The table below lists the distance to the site's neighbours and change in volume per atom of 19 point defects in crystals that contain selenium, all calculated with LDA in SIESTA 5.4.2.

```
crystal     crystal structure                                                                defect  mean distance to neighbours (Å)  change in volume (%)
W4Se5S3                    Pm                                                              12.5% Ta                             2.49                   0.4
GaIn7Se8                   Pm                                                               6.25% P                             2.49                  -0.6
HfSe2               CdI2 type                       5.56% P, −3% biaxial strain in the (0001) plane                             2.49                  -1.0
Zn3TeSeS                 P3m1                                            Sb-doped, cell of 24 atoms                             2.53                   1.7
InSe                      R3m                                                                25% Au                             2.54                   5.9
Sn5Se7S3                 P3m1                                                               4.76% P                             2.60                  -1.6
Mg4TeSe3                P-43m                                            Cl-doped, cell of 32 atoms                             2.63                   0.1
W2TeSe2S                 P3m1                                            Br-doped, cell of 24 atoms                             2.63                   0.1
InCuSe2                  P3m1                        25% Cd, +1% biaxial strain in the (0001) plane                             2.64                   0.2
TiSnSe2S2                P3m1                                                                 25% P                             2.65                  -1.7
Se                     P3_221                                                              1.85% Te                             2.68                   0.7
Cd3TeSeS                 P3m1  Sb-doped, −1.5% biaxial strain in the (0001) plane, cell of 24 atoms                             2.71                   0.5
W2Te3Se                  P3m1                                            Sb-doped, cell of 24 atoms                             2.76                  -0.8
Sb2Te2Se                   Cm                                                              12.5% Si                             2.79                  -2.4
ReMo3Se4S4                 Pm                                                              12.5% Br                             2.80                   3.4
Mo4Te7Se                   Pm                                                              12.5% Al                             2.84                   0.5
Pb5SeS4                  Immm                                                               12.5% P                             2.88                  -1.1
BiSbTeSe2                 R3m                                                                25% As                             3.02                  -2.8
SnPb3Se4                Pm-3m                                                              6.25% Cl                             3.09                   0.2
```

The change in volume per atom ranges from -2.8 % for BiSbTeSe2 with 25% As to 5.9 % for InSe with 25% Au. Knowing the change in volume per atom of a crystal in this table does not allow a reliable guess at its distance to the site's neighbours. Grouping the table shows a difference in change in volume per atom: a mean of 1.8 % for the 3 crystals that contain indium, and -0.2 % for the rest.